For 8 crystals that contain bismuth, we calculated the density and volume per atom. The calculations used PBE and were carried out in VASP 6.6.1.

| crystal | structure | density (g/cm³) | volume per atom (Å³) |
|---|---|---|---|
| In2BiP | P-4m2 | 6.0 | 32.8 |
| Si3Bi2Te3 | P-3m1 | 6.3 | 29.1 |
| GaBiSe3 | P4mm | 6.0 | 28.4 |
| Ti4Bi2Te | P6/mmm | 6.6 | 26.6 |
| Bi3O | Cu3Au type | 10.5 | 25.4 |
| IrBi | rock salt | 14.9 | 22.3 |
| RuBi | rock salt | 12.0 | 21.4 |
| Ir3Bi | I4/mmm | 19.1 | 17.0 |

At the top of the volume per atom scale sits In2BiP, with 32.8 Å³. At the bottom sits Ir3Bi, with 17.0 Å³. There is a clear tendency here. The density is usually lower when the volume per atom is larger. Compare Si3Bi2Te3 with GaBiSe3. The volume per atom is 29.1 Å³ for Si3Bi2Te3 and 28.4 Å³ for GaBiSe3. The density is 6.3 g/cm³ for Si3Bi2Te3 and 6.0 g/cm³ for GaBiSe3. So Si3Bi2Te3 has the larger volume per atom but the higher density. Si3Bi2Te3 spreads its atoms more loosely than GaBiSe3 does. Its density is nevertheless higher. This comes entirely from heavier atoms: 110.6 u on average for Si3Bi2Te3, against 103.1 u for GaBiSe3. Density is mean atomic mass over volume per atom, and here the mass wins.